## Summary of lattice parameter c and linear thermal expansion coefficient at 300 K across crystals of space group Cmmm

Entries: 8 crystals of space group Cmmm. Columns: lattice parameter c and linear thermal expansion coefficient at 300 K, as calculated with PBEsol in Quantum ESPRESSO. Unlike the other columns, the mean atomic mass needs no calculation: the formula fixes it.

| crystal | mean atomic mass (u) | c (Å) | linear thermal expansion at 300 K (×10⁻⁶/K) |
|---|---|---|---|
| WMo | 139.9 | 4.45 | 5 |
| TaMo | 138.4 | 4.44 | 6 |
| TaAl | 104.0 | 4.19 | 7 |
| NbAl | 59.9 | 4.22 | 8 |
| VAl | 39.0 | 4.03 | 9 |
| Si2GeSnO8 | 31.3 | 5.75 | 5 |
| Si3SnO8 | 27.6 | 5.67 | 5 |
| Si3GeO8 | 23.7 | 5.47 | 5 |

As a rule, though not without exceptions, a crystal with a larger lattice parameter c has a smaller linear thermal expansion coefficient at 300 K. The comparison between NbAl and TaAl breaks the pattern. The lattice parameter c is 4.22 Å for NbAl and 4.19 Å for TaAl, but the linear thermal expansion coefficient at 300 K of NbAl, 8 ×10⁻⁶/K, is larger than the 7 ×10⁻⁶/K found for TaAl.